### Computed density of states near the Fermi level and work function across films with (100) faces

What follows is a table of density of states near the Fermi level and work function for 19 films with (100) faces, computed with LDA in CP2K. The crystal structures had been relaxed with r2SCAN before these calculations.

```
crystal	crystal structure	film	DOS within 0.2 eV of the Fermi level (states/eV per atom)	work function (eV)
AlCuAg(100)	Imm2	7.6 Å	0.3	4.44
La2SbTe3(100)	P4/nmm	6.6 Å	0.6	4.38
In3AsP2(100)	I4/mmm	5.9 Å	0.8	4.85
Cu3SbTe4(100)	I-42m	6.0 Å	0.5	5.10
Ti2Ag2SiGe(100)	Pmn2_1	7.6 Å	0.9	4.46
LaNi2P2(100)	I4/mmm	7.9 Å	0.7	4.06
MgSc2Ga2(100)	P4/mbm	10.8 Å	0.9	3.69
Ti3CN2(100)	C2/m	13.5 Å	0.4	3.88
VNi2(100)	Immm	7.5 Å	1.1	4.65
La2InNi2(100)	P4/mbm	7.5 Å	0.7	2.84
VO2(100)	P4_2/mnm	4.5 Å	0.4	5.87
Ti2VMoN2(100)	Imm2	8.0 Å	0.9	3.78
ZrAl3(100)	I4/mmm	4.0 Å	0.6	4.09
MoAs2(100)	C2/m	3.9 Å	0.7	4.66
Y4ScAs5(100)	I4/m	9.0 Å	0.1	4.27
YC2(100)	I4/mmm	5.4 Å	0.4	3.63
ZrTi2N3(100)	C2/m	19.6 Å	0.4	2.97
V2In(100)	I4/mmm	4.7 Å	0.9	3.95
KNi2Sb2P2(100)	Immm	15.7 Å	0.5	4.11
```

The largest work function in the table belongs to VO2(100) at 5.87 eV, and the smallest to La2InNi2(100) at 2.84 eV. Work function and density of states near the Fermi level show no clear relation here.